Listed below are the density of states near the Fermi level and work function of 20 films with (010) faces, as obtained from calculations at the LDA level with VASP. The geometries were taken from an earlier relaxation with PBE.

```
crystal	crystal structure	film	DOS within 0.2 eV of the Fermi level (states/eV per atom)	work function (eV)
VPt2(010)	Immm	3.8 Å	2.01	5.864
Al3Ag(010)	P2/c	11.5 Å	0.38	4.448
ScGe(010)	Cmcm	5.1 Å	0.85	3.230
NiPtGe2(010)	Pmc2_1	18.2 Å	0.45	5.037
Zr2CoP(010)	P2_1/m	3.6 Å	1.04	3.776
WSiGe(010)	Pmmn	8.1 Å	0.72	4.697
Co2CuAuSi4(010)	–	12 Å, Au at the surface	0.53	4.611
W3MoSi8(010)	Cmmm	7.9 Å	0.57	4.635
CoNiSi2(010)	Pmc2_1	11.7 Å	0.51	4.492
TiSiGe(010)	Imm2	5.2 Å	0.79	4.466
CoCuSiGe(010)	Pmn2_1	16.9 Å	0.48	4.978
ZrHfH4(010)	C2/m	5.3 Å	0.33	3.084
FeHSe2(010)	Pnnm	5.9 Å	0.91	5.109
WP2(010)	Cmc2_1	16.8 Å	0.34	5.137
TiSi(010)	Pnma	7.3 Å	0.71	4.203
TiPtSi2(010)	Pmc2_1	18.7 Å	0.57	5.014
CrFeTe2(010)	Imm2	5.7 Å	0.86	4.848
LiCo2CuSi4(010)	–	12 Å, Li at the surface	0.43	2.744
Ni2SiGe(010)	Pmn2_1	10.8 Å	0.46	4.920
Co2CuPdSi4(010)	–	12 Å, Pd at the surface	0.42	4.584
```

For the crystals listed, work function and density of states near the Fermi level appear to be unrelated, at least in any clear way. Of the crystals in the table, 3 contain platinum. Their work function averages 5.305 eV, against 4.351 eV for the others.